The table below lists the mean nearest-neighbour distance, maximum zone-centre phonon frequency without LO shift and minimum optical phonon frequency of 16 crystals of space group F-43m, which we calculate with PET-OMat-S in UPET.

<table>
<tr><th>crystal</th><th>mean nearest-neighbour distance (Å)</th><th>max. phonon at Γ, no LO shift (cm⁻¹)</th><th>min. optical phonon at Γ (cm⁻¹)</th></tr>
<tr><td>TiTaIrMo</td><td>2.74</td><td>242.34</td><td>153.6</td></tr>
<tr><td>TaNbW2</td><td>2.81</td><td>223.94</td><td>151.0</td></tr>
<tr><td>GaCu2Ag</td><td>2.64</td><td>177.77</td><td>120.0</td></tr>
<tr><td>LiMgPtSn</td><td>2.81</td><td>326.77</td><td>112.8</td></tr>
<tr><td>MnNiRhPb</td><td>2.73</td><td>176.84</td><td>105.0</td></tr>
<tr><td>ZrHfAlNi</td><td>2.83</td><td>256.96</td><td>100.7</td></tr>
<tr><td>CeZrNi4</td><td>2.64</td><td>289.19</td><td>85.8</td></tr>
<tr><td>LiScCo4Se8</td><td>2.43</td><td>281.80</td><td>83.3</td></tr>
<tr><td>Mg2GaTl</td><td>3.10</td><td>191.94</td><td>80.8</td></tr>
<tr><td>Mn4AlCuSe8</td><td>2.46</td><td>320.52</td><td>73.3</td></tr>
<tr><td>HfSiO4</td><td>1.68</td><td>1060.82</td><td>41.9</td></tr>
<tr><td>SrZrPt4</td><td>2.87</td><td>222.28</td><td>29.5</td></tr>
<tr><td>CsCuMoS4</td><td>2.50</td><td>502.70</td><td>-80.0</td></tr>
<tr><td>TiPt4Mo</td><td>2.75</td><td>293.62</td><td>-85.0</td></tr>
<tr><td>SrCaFePbO6</td><td>2.14</td><td>616.69</td><td>-205.0</td></tr>
<tr><td>CaLaTlMoO6</td><td>2.16</td><td>794.16</td><td>-234.5</td></tr>
</table>

Most crystals that have a larger mean nearest-neighbour distance show a lower maximum zone-centre phonon frequency without LO shift. One departure is seen for LiMgPtSn, whose mean nearest-neighbour distance of 2.81 Å is larger than the 2.64 Å of GaCu2Ag, while its maximum zone-centre phonon frequency without LO shift of 326.77 cm⁻¹ is higher than the 177.77 cm⁻¹ of GaCu2Ag. The tendency also fails for ZrHfAlNi and MnNiRhPb. ZrHfAlNi reaches a larger mean nearest-neighbour distance than MnNiRhPb, 2.83 Å against 2.73 Å, and still ends up with a higher maximum zone-centre phonon frequency without LO shift: 256.96 cm⁻¹ compared with 176.84 cm⁻¹. HfSiO4 shows the highest maximum zone-centre phonon frequency without LO shift in the table, at 1060.82 cm⁻¹, while MnNiRhPb has the lowest, at 176.84 cm⁻¹.

A negative value in this table stands for an imaginary phonon frequency, which means the structure is not stable in this form.